For 7 elemental crystals, mean nearest-neighbour distance and elastic constant C12 were calculated with LDA using CP2K. The results are given below.

```
crystal  structure  mean nearest-neighbour distance (Å)  C12 (GPa)
Mo             bcc                                 2.70        189
C          diamond                                 1.53        141
Si          I4/mmm                                 2.32         61
Sn        I4_1/amd                                 2.98         56
As           Pm-3m                                 2.67         34
Sn        P6_3/mmc                                 2.77         29
Se          P3_121                                 2.46         15
```

Elastic constant C12 and mean nearest-neighbour distance do not follow each other in any evident way here. Elastic constant C12 ranges from 15 GPa for Se to 189 GPa for Mo.